**Table of density, lattice parameter a and formation energy for crystals of space group Pmm2 that contain phosphorus**

For 18 crystals of space group Pmm2 that contain phosphorus, the table gives the density, lattice parameter a and formation energy. The values come from calculations with PBE, carried out in the unnamed plane-wave code. The mean atomic mass in the table comes from the chemical formula, not from the calculations.

| crystal | density (g/cm³) | mean atomic mass (u) | a (Å) | formation energy (eV/atom) |
|---|---|---|---|---|
| SrHgPI | 5.197 | 111.5 | 4.60 | −0.76 |
| SrHgPBr | 5.190 | 99.8 | 4.54 | −0.90 |
| SrHgPCl | 5.000 | 88.7 | 4.49 | −0.99 |
| In4SbAs2P | 5.207 | 95.2 | 4.41 | −0.19 |
| AlInSbP | 4.430 | 73.6 | 4.25 | −0.24 |
| Al3In3Sb2AsP3 | 4.332 | 69.7 | 4.20 | −0.28 |
| Ga4SbAs2P | 4.941 | 72.7 | 4.10 | −0.29 |
| Al4SbAs2P | 3.509 | 51.3 | 4.10 | −0.42 |
| Al2In2AsP3 | 3.885 | 56.4 | 4.09 | −0.40 |
| Ga2In2AsP3 | 4.594 | 67.1 | 4.09 | −0.30 |
| AlGaIn2AsP3 | 4.241 | 61.8 | 4.09 | −0.34 |
| Ba2GaPO6 | 5.607 | 47.1 | 3.69 | −2.27 |
| AlGaPN | 3.791 | 35.4 | 3.51 | −0.46 |
| B4SbAs2P | 5.003 | 43.2 | 3.43 | 0.03 |
| TaNb3P4 | 7.574 | 72.9 | 3.33 | −1.02 |
| TaWMo2P4 | 9.477 | 85.1 | 3.26 | −0.67 |
| Co3Ni3P4 | 6.699 | 47.7 | 3.17 | −0.51 |
| Fe3Co3P4 | 6.631 | 46.8 | 3.15 | −0.45 |

As a rule, a higher mean atomic mass goes with a larger lattice parameter a, though the rule need not hold for every pair. The tendency does not hold for TaWMo2P4 and Al4SbAs2P. Although the mean atomic mass is higher for TaWMo2P4, at 85.1 u compared with 51.3 u, its lattice parameter a of 3.26 Å is smaller than the 4.10 Å of Al4SbAs2P. AlInSbP and TaNb3P4 match closely in mean atomic mass, at 73.6 u and 72.9 u respectively. Their lattice parameters a, 4.25 Å and 3.33 Å, do not. The lattice parameter a ranges from 3.15 Å for Fe3Co3P4 to 4.60 Å for SrHgPI.